**Point defects in crystals that contain caesium: change in volume per atom and distance to the site's neighbours**

Calculations with PBEsol in Quantum ESPRESSO 7.5 were carried out for 8 point defects in crystals that contain caesium. The table lists the resulting change in volume per atom and distance to the site's neighbours.

```
crystal   crystal structure                                                             defect  change in volume (%)  mean distance to neighbours (Å)
Cs2O                   Pnnm                                         Cl-doped, cell of 24 atoms                14.205                            3.258
Cs2CrS2                Ibam                                                             25% Br                 8.321                            3.131
Cs4IClF2               P4/m                                         Se-doped, cell of 32 atoms                 1.754                            3.665
Cs2TiCl6              Fm-3m                                         Br-doped, cell of 36 atoms                 0.680                            2.520
Cs2TiF6               P-3m1                                                            5.56% O                 0.534                            1.905
CsCuO                  Cmcm                                                            8.33% F                 0.061                            2.100
CsAlO2             I4_1/amd  Si-doped, −1% biaxial strain in the (001) plane, cell of 32 atoms                −0.506                            1.645
CsRbSnI6              F-43m                                                           16.7% Te                −5.549                            2.875
```

In most cases, the crystals with the larger distance to the site's neighbours also showed the larger change in volume per atom. Against the tendency, CsRbSnI6 with 16.7% Te shows a larger distance to the site's neighbours than Cs2TiF6 with 5.56% O (2.875 Å vs. 1.905 Å), while its change in volume per atom is smaller (−5.549 % vs. 0.534 %). The change in volume per atom ranged from −5.549 % for CsRbSnI6 with 16.7% Te to 14.205 % for Cl-doped Cs2O.